Each of the 16 point defects in crystals that contain tin in this table comes with its change in volume per atom and distance to the site's neighbours, as calculated with PBE in GPAW 26.7.0.

| crystal | crystal structure | defect | change in volume (%) | mean distance to neighbours (Å) |
|---|---|---|---|---|
| GeSnO4 | I4_1md | 25% Sb | 1.602 | 2.0422 |
| Ni3Sn2S2 | R-3m | 25% P | -1.706 | 2.1929 |
| Si3Sn2C5 | P3m1 | P-doped, cell of 30 atoms | 3.658 | 2.2623 |
| Si4Ge3Sn | Cm | Ga-doped, cell of 32 atoms | -1.359 | 2.4604 |
| Si8Ge3Sn | P3m1 | Al-doped, cell of 36 atoms | 0.610 | 2.4617 |
| Si6Ge5Sn | P3m1 | 5.56% Ga | 0.283 | 2.4737 |
| ZnSnAsP | Pmm2 | 25% Si | -0.708 | 2.5055 |
| Si2Sn | P-3m1 | P-doped, cell of 24 atoms | -0.402 | 2.5423 |
| SiGe2Sn3 | P3m1 | 25% P | -0.049 | 2.6279 |
| Si2Ge5Sn | Cm | 5% In | 1.328 | 2.6478 |
| Si5Ge3Sn2 | R3m | Sb-doped, cell of 30 atoms | 2.299 | 2.7398 |
| Si3Ge5Sn2 | R3m | Bi-doped, cell of 30 atoms | 1.385 | 2.7439 |
| Sn2TeS3 | Ima2 | 16.7% Cl | 2.266 | 2.8454 |
| Ge2SnTe2Se | P3m1 | Cl-doped, cell of 24 atoms | -0.703 | 2.8576 |
| Au5Sn | R32 | In-doped, cell of 24 atoms | -0.305 | 2.9866 |
| GeSnTeSe | R3m | Br-doped, cell of 28 atoms | -0.433 | 3.0220 |

Knowing the change in volume per atom of a crystal here tells you little about its distance to the site's neighbours. No crystal in the table exceeds the change in volume per atom of P-doped Si3Sn2C5, at 3.658 %, and none falls below that of Ni3Sn2S2 with 25% P, at -1.706 %.